# Crystals of two elements and their density of states at the Fermi level, Fermi velocity, formation energy and volume per atom

The table below lists the density of states at the Fermi level, Fermi velocity, formation energy and volume per atom of 6 crystals of two elements. All values were calculated with rev-vdW-DF2 in VASP.

| crystal | structure | DOS at the Fermi level (states/eV per atom) | mean Fermi velocity (×10⁵ m/s) | formation energy (eV/atom) | volume per atom (Å³) |
|---|---|---|---|---|---|
| FeTe2 | P-3m1 | 1.234 | 2.498 | -0.0864 | 22.824 |
| CoTe2 | CdI2 type | 0.497 | 5.777 | -0.2235 | 22.427 |
| InCd | WC type | 0.471 | 12.427 | 0.0461 | 24.887 |
| ReTe2 | R3m | 0.792 | 2.537 | 0.2130 | 26.014 |
| InCd | R-3m | 0.419 | 15.556 | 0.0277 | 24.522 |
| InCd | CsCl type | 0.462 | 13.573 | 0.0529 | 25.127 |

The density of states at the Fermi level ranges from 0.419 states/eV per atom for InCd (R-3m) to 1.234 states/eV per atom for FeTe2. There is no exception: the sequence by Fermi velocity runs exactly counter to the sequence by density of states at the Fermi level.

The Fermi velocity hardly separates FeTe2 (2.498 ×10⁵ m/s) from ReTe2 (2.537 ×10⁵ m/s). The density of states at the Fermi level does, with 1.234 states/eV per atom against 0.792 states/eV per atom. Averaged over the 3 crystals that contain indium, the density of states at the Fermi level is 0.451 states/eV per atom. The remaining crystals average 0.841 states/eV per atom.